## Computed mean nearest-neighbour distance and formation energy across crystals that contain germanium

Below are 17 crystals that contain germanium with their mean nearest-neighbour distance and formation energy, as calculated using SIESTA 5.4.2 with optB88-vdW. Mean atomic mass in the table comes from the chemical formula, not from the calculations.

```
crystal             mean nearest-neighbour distance (Å)  formation energy (eV/atom)  mean atomic mass (u)
Ge3N4 (I-43d)                                     1.883                       -0.12                  39.1
Hf2TiGeO8 (P2)                                    1.952                       -3.14                  50.5
Si3GeC2 (Imm2)                                    2.013                        0.12                  30.2
Ge3Sn3N8 (Imm2)                                   2.046                        0.02                  49.0
TaSi4Ge2C3 (R3m)                                  2.110                        0.11                  47.5
Si4Ge2SnC3 (R3m)                                  2.117                        0.12                  41.2
Si4Ge2PbC3 (R3m)                                  2.132                        0.14                  50.1
Ni2SiGe (P2_1/m)                                  2.327                       -0.32                  54.5
Ni2SiGe (Pmn2_1)                                  2.335                       -0.32                  54.5
Co2GeP (P-6m2)                                    2.337                       -0.29                  55.4
NiPtGe (Pmn2_1)                                   2.406                       -0.21                 108.8
Ti3Co3SiGe2 (P-6)                                 2.425                       -0.62                  54.9
PdGe (Pnma)                                       2.541                       -0.38                  89.5
Ta3Si4Ge2 (C222)                                  2.601                       -0.24                  88.9
Na6ZnGe2 (C2/m)                                   2.847                       -0.17                  38.7
Ge2BiSb3Te8 (C222)                                3.040                        0.00                 124.3
GeTe (NiAs type)                                  3.077                       -0.06                 100.1
```

Where mean nearest-neighbour distance is larger, mean atomic mass is usually higher too. Compare Na6ZnGe2 with Ni2SiGe (P2_1/m). The mean nearest-neighbour distance of Na6ZnGe2 is larger (2.847 Å against 2.327 Å), yet its mean atomic mass (38.7 u) is lower than that of Ni2SiGe (P2_1/m) (54.5 u). Of all entries, GeTe has the largest mean nearest-neighbour distance at 3.077 Å, while Ge3N4 has the smallest at 1.883 Å.